In the following table I have gathered the volume per atom, elastic constant C33, electron–phonon coupling constant and Drude plasma energy of 12 crystals of space group R-3m, which were obtained from PBEsol calculations carried out in the unnamed code.

```
crystal,volume per atom (Å³),C33 (GPa),electron–phonon coupling λ,Drude plasma energy (eV)
Zn2InN,14.73,117,0.8,5.185
TaVC2,9.89,592,0.8,5.423
HfNbSi2,17.50,182,0.8,4.093
Ta2Re3,15.68,521,0.5,6.409
TaSiC2,9.68,580,0.5,5.819
HfNiSi4,15.22,294,0.4,3.492
Sc2AsS,18.44,160,0.3,4.956
AlCu,13.29,277,0.3,8.316
Sc2AsSe,19.78,141,0.3,4.774
ScNbC2,11.47,436,0.2,3.328
TiW4,15.56,410,0.2,5.637
SrSi2,24.25,135,0.1,2.303
```

- At 592 GPa, the elastic constant C33 of TaVC2 is the highest in the table, whereas Zn2InN has the lowest elastic constant C33, with 117 GPa.
- In most cases, the crystals with a larger volume per atom are the ones whose elastic constant C33 is lower, so the two properties tend to change in opposite directions.
- HfNbSi2 does not follow this trend, however: its volume per atom is larger than that of Zn2InN (17.50 Å³ against 14.73 Å³), yet its elastic constant C33, 182 GPa, is higher than the 117 GPa of Zn2InN.
- The same kind of deviation also appears for Ta2Re3 and AlCu. Although Ta2Re3 has the larger volume per atom, with 15.68 Å³ compared to 13.29 Å³ for AlCu, its elastic constant C33 is higher, at 521 GPa against 277 GPa.